Band gap, volume per atom and effective hole mass calculated for crystals that contain lead

This table reports the band gap, volume per atom and effective hole mass of 6 crystals that contain lead, calculated with PBEsol using Quantum ESPRESSO 7.5.

| crystal | band gap (eV) | volume per atom (Å³) | hole mass (mₑ) |
|---|---|---|---|
| CsPbCl3 (cubic perovskite) | 1.81 | 35.32 | 0.177 |
| SiPbO3 (Amm2) | 1.34 | 12.54 | 0.325 |
| Ba2Ti3PbO9 (Cmm2) | 1.86 | 12.67 | 0.823 |
| ZrPb4O6 (R-3c) | 1.49 | 16.23 | 0.855 |
| PbCl2 (fluorite) | 3.24 | 27.61 | 1.315 |
| La2SnPbO6 (R-3) | 2.34 | 15.88 | 1.729 |

Moving to entries with a larger effective hole mass, one usually finds that the band gap is larger as well. This does not hold for SiPbO3 compared with CsPbCl3. With a larger effective hole mass, 0.325 mₑ versus 0.177 mₑ, SiPbO3 nonetheless has a smaller band gap, 1.34 eV versus 1.81 eV. The smallest band gap is found for SiPbO3 (1.34 eV), the largest band gap for PbCl2 (3.24 eV).

Compared with measurement, band gaps from PBEsol are usually too small.